The table below holds the band gaps of 7 crystals of space group Pmm2 that contain oxygen, obtained from r2SCAN calculations performed in VASP. All structures had been relaxed with r2SCAN+rVV10 prior to these calculations. The mean atomic mass is not a calculated result but follows from the chemical formula.

| crystal | band gap (eV) | mean atomic mass (u) |
|---|---|---|
| TaPb2BiO6 | 1.579 | 90.03 |
| Ga2TeI2O | 0.000 | 89.47 |
| Cr2TeI2O | 0.000 | 83.57 |
| TaSn2BiO6 | 1.866 | 72.33 |
| Cr2SI2O | 0.589 | 67.64 |
| Sr2TaBiO6 | 2.057 | 66.12 |
| HfTi2GeO8 | 2.770 | 39.57 |

A higher mean atomic mass mostly goes with a smaller band gap. TaPb2BiO6 departs from this trend: its mean atomic mass of 90.03 u exceeds the 83.57 u of Cr2TeI2O, yet its band gap of 1.579 eV is larger than the 0.000 eV of Cr2TeI2O. A nearly equal mean atomic mass does not imply a similar band gap: TaPb2BiO6 and Ga2TeI2O show 90.03 u and 89.47 u, but 1.579 eV and 0.000 eV.